The table lists the density and volume per atom of 15 crystals that contain tellurium, calculated with PET-OMat-S+D3(BJ) in UPET. The mean atomic mass is determined by the formula and is independent of the calculations.

```
crystal         structure  density (g/cm³)  mean atomic mass (u)  volume per atom (Å³)
Bi6TeSe5             P3m1             8.20                148.03                  30.0
Bi2TeSe2             C2/m             7.76                140.70                  30.1
InBiSb6Te12            Pm             6.75                129.28                  31.8
Mo2TeSeS2            P3m1             6.59                 77.10                  19.4
Bi4Sb4Te3Se3S6         Pm             6.46                106.75                  27.4
Sb4Te3Se2S             Cm             6.16                105.98                  28.5
In2Te3             Cmc2_1             6.11                122.49                  33.3
In5CuTe8               C2             5.89                118.46                  33.4
Zn4Te3Se             P3m1             5.60                 90.41                  26.8
Ga8Te4Se3S           P3m1             5.18                 83.57                  26.8
MgZn2Te2Se           Imm2             4.91                 81.54                  27.6
Mg7Te6Se             R-3m             4.90                 72.48                  24.6
Zn5TeSeS3            Imm2             4.82                 62.97                  21.7
Ga4TeS3              P3m1             4.46                 62.83                  23.4
Mg8TeSe3S4           P3m1             2.88                 42.95                  24.8
```

In most pairs of crystals, the one whose volume per atom is larger also has the higher mean atomic mass. In5CuTe8 has a larger volume per atom than Bi6TeSe5 (33.4 Å³ against 30.0 Å³), yet its mean atomic mass is lower, at 118.46 u against 148.03 u. Averaged over the 3 crystals that contain indium, the volume per atom is 32.8 Å³, compared with 25.9 Å³ for the remaining entries.